## Computed lattice parameter a and effective electron mass across crystals with the cubic perovskite structure

Calculations with VASP 6.6.1 at the r2SCAN+D3(BJ) level have now been completed for 7 crystals with the cubic perovskite structure, and the table gives their lattice parameter a and effective electron mass. The mean atomic mass is not a calculated result but follows from the formula.

```
crystal  mean atomic mass (u)   a (Å)  electron mass (mₑ)
CsSrF3                     56  4.7524                0.46
RbEuCl3                    69  5.5603                0.43
CsPbCl3                    89  5.6302                0.28
RbPbCl3                    80  5.6031                0.27
CsPbBr3                   116  5.8952                0.22
BaSnO3                     61  4.1284                0.20
RbSnCl3                    62  5.4901                0.16
```

Crystals with a larger lattice parameter a mostly have a higher mean atomic mass as well, though not in every case. The trend does not hold for CsSrF3 and BaSnO3. Although CsSrF3 has the larger lattice parameter a (4.7524 Å against 4.1284 Å), its mean atomic mass is lower: 56 u against 61 u. For lattice parameter a, the range runs from 4.1284 Å for BaSnO3 up to 5.8952 Å for CsPbBr3. For the rest of the table the mean lattice parameter a is 4.9828 Å, whereas the 3 crystals that contain lead average 5.7095 Å.